The Young's modulus, Poisson's ratio, density and minimum optical phonon frequency of crystals that contain phosphorus as calculated

I used SevenNet with SevenNet-0 to calculate the Young's modulus, Poisson's ratio, density and minimum optical phonon frequency of 13 crystals that contain phosphorus. The table collects the results.

```
crystal	structure	Young's modulus (GPa)	Poisson's ratio	density (g/cm³)	min. optical phonon at Γ (cm⁻¹)
LaYCo4P4	C2/m	124	0.327	6.642	77
Mo2AsP	Pmn2_1	128	0.378	7.791	83
GaIn4As4P	Imm2	53	0.310	5.165	39
GaBP2	P-4m2	88	0.350	3.775	168
InBPN	P3m1	81	0.358	5.044	114
TaNbP2	Imm2	189	0.337	8.674	110
SrLi2MgP2O8	P-3	118	0.269	3.382	77
In2SbP	P4/mmm	69	0.313	6.359	-88
AlGaIn3P5	Imm2	75	0.306	4.120	54
TaNbAsP	Imm2	162	0.340	9.275	114
Al2Ga3InP6	P3m1	76	0.324	3.596	40
Bi4PIO4	C2/m	73	0.264	8.882	-44
Al3P2N	P3m1	99	0.342	2.550	97
```

No crystal here has a Young's modulus above that of TaNbP2 (189 GPa) or below that of GaIn4As4P (53 GPa). As a rule, the Young's modulus and the minimum optical phonon frequency rise together in this table, though not in every case. I note LaYCo4P4 and InBPN as one departure from the rule. The Young's modulus of LaYCo4P4 (124 GPa) is higher than that of InBPN (81 GPa), and still its minimum optical phonon frequency, 77 cm⁻¹, is lower than 114 cm⁻¹. For the crystals that contain indium, 5 in all, the Young's modulus averages 71 GPa, while the others average 123 GPa.

In the phonon table, negative frequencies stand for imaginary ones. An imaginary frequency means that the structure is not stable in this form.